Here are the mean nearest-neighbour distance, maximum atomic spin moment and work function I calculated for 9 films that contain barium, using PBEsol as implemented in the unnamed plane-wave code.

| crystal | crystal structure | film | mean nearest-neighbour distance (Å) | max. spin moment of an atom (μB) | work function (eV) |
|---|---|---|---|---|---|
| BaSrVO4(001) | – | 13 Å, Ba at the surface | 2.108 | 0.556 | 1.11 |
| Ba2Sr6Eu(10-11) | – | 10 Å, Eu at the surface | 3.974 | 7.165 | 2.52 |
| Ba3IrO6(010) | – | 12 Å, O at the surface | 2.127 | 1.204 | 3.62 |
| BaFe2Se3(001) | Pnma | 8.9 Å | 2.452 | 2.951 | 3.88 |
| BaMn2P2(101) | – | 11 Å, P at the surface | 2.421 | 2.561 | 3.96 |
| BaCr2As2(101) | I4/mmm | 11.4 Å | 2.565 | 2.800 | 4.09 |
| Ba3Mn6Sb2P4(101) | – | 11 Å, Sb at the surface | 2.464 | 2.722 | 4.32 |
| BaCo2Ge2(100) | I4/mmm | 4.0 Å | 2.415 | 0.501 | 4.51 |
| BaCuF4(010) | Cmc2_1 | 14.3 Å | 2.082 | 0.734 | 5.86 |

The maximum atomic spin moment follows the mean nearest-neighbour distance fairly well, in the sense that crystals whose mean nearest-neighbour distance is larger mostly have a larger maximum atomic spin moment too. BaCo2Ge2(100) and BaCuF4(010) go against the trend. With a mean nearest-neighbour distance of 2.415 Å, BaCo2Ge2(100) lies above BaCuF4(010) at 2.082 Å, while its maximum atomic spin moment is smaller, at 0.501 μB against 0.734 μB. The maximum atomic spin moment ranges from 0.501 μB for BaCo2Ge2(100) up to 7.165 μB for Ba2Sr6Eu(10-11).